# Crystals of space group P4/mmm: elastic constant C44, mean nearest-neighbour distance and bulk modulus

This memo covers 9 crystals of space group P4/mmm. Their elastic constant C44, mean nearest-neighbour distance and bulk modulus were calculated with UPET 0.3.1 using PET-OMat-S, and the results are tabulated below.

\begin{tabular}{lrrr}
\hline
crystal & C44 (GPa) & mean nearest-neighbour distance (Å) & bulk modulus (GPa) \\
\hline
Fe2Pd9Pt & 87 & 2.718 & 150.1 \\
Fe5Pd3Rh2 & 98 & 2.648 & 142.8 \\
NbAlPb2O6 & 99 & 2.108 & 168.2 \\
SnPbSe2 & 12 & 3.072 & 46.6 \\
HfCrN2 & 93 & 2.182 & 220.0 \\
In4CuPd & 22 & 2.779 & 62.3 \\
Al6CuPt & 7 & 2.744 & 98.7 \\
MnFe2Pt9 & 103 & 2.752 & 198.3 \\
InAuPd2 & 64 & 2.864 & 135.6 \\
\hline
\end{tabular}

There is a general tendency for the bulk modulus to be higher where the elastic constant C44 is higher. NbAlPb2O6 and HfCrN2 are an exception: the elastic constant C44 of NbAlPb2O6 is higher (99 GPa against 93 GPa), but its bulk modulus of 168.2 GPa is lower than that of HfCrN2 (220.0 GPa). The bulk modulus ranges from 46.6 GPa for SnPbSe2 to 220.0 GPa for HfCrN2.